Results for crystals of space group F-43m that contain platinum: lattice parameter a and minimum optical phonon frequency

This entry records lattice parameter a and minimum optical phonon frequency of 14 crystals of space group F-43m that contain platinum. The values were calculated with PET-OMAD-S, using UPET 0.3.1.

| crystal | a (Å) | min. optical phonon at Γ (cm⁻¹) |
|---|---|---|
| Li2CdPt | 6.29 | 130.60 |
| ZnPt2Sn | 6.37 | 94.25 |
| LiGaCdPt | 6.27 | 123.15 |
| LiPtRhBi | 6.36 | 98.25 |
| LiMgPtSn | 6.41 | 118.16 |
| LiAgPtSn | 6.39 | 126.91 |
| Li2GaPt | 5.99 | 153.54 |
| TaAgPtRu | 6.28 | 125.03 |
| Li2AlPt | 5.99 | 210.92 |
| MgGaAgPt | 6.33 | 113.94 |
| Li2InPt | 6.29 | 134.71 |
| LiGaAuPt | 6.20 | 122.87 |
| Be5Pt | 5.94 | 272.89 |
| LiGaInPt | 6.32 | 118.62 |

- In minimum optical phonon frequency, the table spanned 94.25 cm⁻¹ (ZnPt2Sn) to 272.89 cm⁻¹ (Be5Pt).
- Where the minimum optical phonon frequency was higher, the lattice parameter a was mostly smaller.
- Against this tendency, LiAgPtSn had a higher minimum optical phonon frequency than LiGaInPt (126.91 cm⁻¹ and 118.62 cm⁻¹) but a larger lattice parameter a (6.39 Å and 6.32 Å).
- Going down the group in Li2AlPt 210.92 cm⁻¹, Li2GaPt 153.54 cm⁻¹, Li2InPt 134.71 cm⁻¹, the minimum optical phonon frequency decreased at every step.